### Net spin moments per atom for crystals of four elements: calculated values

The following table holds calculated values of the net spin moments per atom for 13 crystals of four elements. The calculations were done with r2SCAN in VASP. Structural relaxation had been carried out beforehand with PBEsol. No calculation was needed for the mean atomic mass, since it follows from the formula.

| crystal | structure | net moment per atom (μB) | mean atomic mass (u) |
|---|---|---|---|
| Li2VMn3O8 | R-3m | 0.8 | 26 |
| Al4CdCuO8 | F-43m | 0.1 | 29 |
| BaSrMn2O6 | Fm-3m | 0.6 | 43 |
| La3Al2FeO9 | P4/mmm | 0.2 | 45 |
| Sr2NbRuO6 | P4/mbm | 0.1 | 47 |
| Sr3Fe2Br2O5 | I4/mmm | 0.8 | 51 |
| Li2Ta3MnO8 | R3m | 0.3 | 53 |
| FeSnPb2O6 | P4/mmm | 0.4 | 68 |
| FeCoNiPd | P2/m | 1.5 | 70 |
| Al4FeHgSe8 | F-43m | 0.3 | 71 |
| Na2Mn2BiAs | P4mm | 1.4 | 73 |
| HfCrWN3 | P3m1 | 0.0 | 76 |
| NiPbBi2O6 | R3 | 0.2 | 78 |

Within this table, the mean atomic mass gives no clear indication of the net spin moment per atom. The net spin moment per atom ranges from 0.0 μB for HfCrWN3 to 1.5 μB for FeCoNiPd.